# Numerical experiment: maximum shift of a host atom and defect formation energy of point defects in crystals that contain gallium

In this experiment 9 point defects in crystals that contain gallium were calculated with PET-OMat-S+D3(BJ) in UPET 0.3.1, and their maximum shift of a host atom and defect formation energy are set out below.

| crystal | crystal structure | defect | max. shift of a host atom (Å) | defect formation energy (eV) |
|---|---|---|---|---|
| Ga3InTeSe3 | P3m1 | Ga vacancy (next to 1 Ga and 3 Se), −0.75% biaxial strain in the (0001) plane, cell of 31 atoms | 2.29 | 1.40 |
| Ga5BAs6 | Pmm2 | As vacancy (site 1 of 4), cell of 23 atoms | 0.63 | 3.23 |
| GaCuI4 | I-4 | Ga vacancy, cell of 29 atoms | 0.50 | 3.21 |
| GaInSe2 | P3m1 | Se vacancy (site 2 of 4), cell of 31 atoms | 0.30 | 2.06 |
| AlGa2AsP2 | P3m1 | Ga interstitial, cell of 25 atoms | 0.21 | 2.93 |
| AlGa2In3P6 | P3m1 | Al-on-In antisite (site 3 of 3), cell of 36 atoms | 0.18 | −0.94 |
| Ga7InSe8 | P3m1 | In-on-Ga antisite (site 7 of 7), cell of 48 atoms | 0.16 | 0.21 |
| AlGaIn2O6 | P-6m2 | Li interstitial, cell of 31 atoms | 0.15 | 0.06 |
| AlGa5N6 | Cm | Al-on-Ga antisite (site 3 of 5), cell of 24 atoms | 0.05 | −1.83 |

The defect formation energy and the maximum shift of a host atom broadly go together: crystals whose defect formation energy is higher mostly have a larger maximum shift of a host atom. A departure from this is found for the Ga vacancy in GaCuI4 and the Ga vacancy in Ga3InTeSe3. Although the defect formation energy of the Ga vacancy in GaCuI4 is higher (3.21 eV versus 1.40 eV), its maximum shift of a host atom is smaller (0.50 Å versus 2.29 Å). Averaged over the 3 crystals that contain selenium, the maximum shift of a host atom is 0.92 Å, against 0.29 Å for the others.